The table lists the minimum direct gap, electronic permittivity and birefringence of 6 crystals that contain oxygen. All values were calculated with LDA in the unnamed plane-wave code. Before these calculations, all structures had been relaxed with PBEsol.

| crystal | minimum direct gap (eV) | electronic relative permittivity | birefringence, extraordinary less ordinary index |
|---|---|---|---|
| Li2TaNbO6 (R3) | 3.510 | 5.36 | 0.0054 |
| MgZnO2 (R-3m) | 2.253 | 4.16 | −0.0376 |
| Sr3V2O8 (R-3m) | 3.741 | 3.92 | 0.0111 |
| ZnCdC2O6 (R-3) | 4.007 | 3.51 | −0.2559 |
| CaZnC2O6 (R-3) | 4.899 | 3.15 | −0.2253 |
| SiO2 (P4_12_12) | 5.365 | 2.27 | −0.0037 |

The minimum direct gap and the electronic permittivity tend to move in opposite directions. A larger minimum direct gap mostly comes with a lower electronic permittivity. Li2TaNbO6 and MgZnO2 do not fit the tendency. Li2TaNbO6 has a larger minimum direct gap (3.510 eV, against 2.253 eV for MgZnO2). Its electronic permittivity is higher all the same (5.36, against 4.16). SiO2 has the largest minimum direct gap here, 5.365 eV. MgZnO2 has the smallest, 2.253 eV.